Point defects in crystals that contain aluminium, density of states near the Fermi level, distance to the site's neighbours, change in volume per atom and substitution energy

The table lists density of states near the Fermi level, distance to the site's neighbours, change in volume per atom and substitution energy for 8 point defects in crystals that contain aluminium, all computed with r2SCAN in the unnamed plane-wave code.

\begin{tabular}{lrrrrrr}
\hline
crystal & crystal structure & defect & DOS within 0.4 eV of the Fermi level (states/eV per atom) & mean distance to neighbours (Å) & change in volume (\%) & substitution energy (eV) \\
\hline
AlAs & NiAs type & Si-doped, cell of 72 atoms & 0.212 & 2.59 & 0.0 & 1.607 \\
Al3Cu & P4/mmm & Sn-doped, cell of 32 atoms & 0.316 & 2.93 & 2.1 & 0.905 \\
Zr5Al2C3 & R-3m & W-doped, cell of 30 atoms & 0.310 & 2.14 & -2.4 & 1.126 \\
Al5Mo & P6\_322 & W-doped, cell of 36 atoms & 0.182 & 2.77 & 0.0 & 0.523 \\
MnAl12 & Im-3 & Cd-doped, cell of 26 atoms & 0.299 & 2.83 & 1.4 & 0.784 \\
TiAl5Ru6 & Cmmm & In-doped, cell of 36 atoms & 0.726 & 2.67 & 1.4 & 1.925 \\
AlRu & CsCl type & Pt-doped, cell of 32 atoms & 0.754 & 2.60 & 0.8 & 2.027 \\
Al2NiPt & I4/mmm & Ga-doped, cell of 32 atoms & 0.335 & 2.79 & 0.4 & 2.570 \\
\hline
\end{tabular}

The highest density of states near the Fermi level belongs to Pt-doped AlRu (0.754 states/eV per atom) and the lowest to W-doped Al5Mo (0.182 states/eV per atom). Where the density of states near the Fermi level is higher, the substitution energy is mostly higher as well. One exception is Sn-doped Al3Cu. Its density of states near the Fermi level is higher than that of Si-doped AlAs (0.316 states/eV per atom vs 0.212 states/eV per atom), but its substitution energy is lower (0.905 eV vs 1.607 eV).

Defect energies here are for neutral defects, with atoms exchanged with the pure elements.